Fermi velocity, mean nearest-neighbour distance and density across crystals of space group P6/mmm

Here we give the Fermi velocity, mean nearest-neighbour distance and density for 10 crystals of space group P6/mmm. These are calculated values, obtained with LDA in Quantum ESPRESSO 7.5. The mean atomic mass depends only on the formula, so it is not a result of the calculations.

```
crystal  mean Fermi velocity (×10⁵ m/s)  mean atomic mass (u)  mean nearest-neighbour distance (Å)  density (g/cm³)
TaB2                              9.054                  67.5                                1.983             12.6
NbB2                              8.484                  38.2                                1.989              7.1
WSi2                              8.042                  80.0                                2.501              9.8
ZrP2                              7.041                  51.1                                2.512              5.4
YSi2                              6.516                  48.4                                2.562              4.4
Ti                                2.425                  47.9                                2.637              5.0
ZrAl2                             6.464                  48.4                                2.663              4.7
BaSi2                             5.661                  64.5                                2.701              4.5
LaHg2                             5.686                 180.0                                3.019             12.3
Hg2Pb                            11.438                 202.8                                3.036             13.9
```

Sorting the table by density shows the Fermi velocity mostly increasing along with it. Ti goes against the trend when set beside YSi2. Its density is higher, 5.0 g/cm³ against 4.4 g/cm³, while its Fermi velocity is lower, 2.425 ×10⁵ m/s against 6.516 ×10⁵ m/s.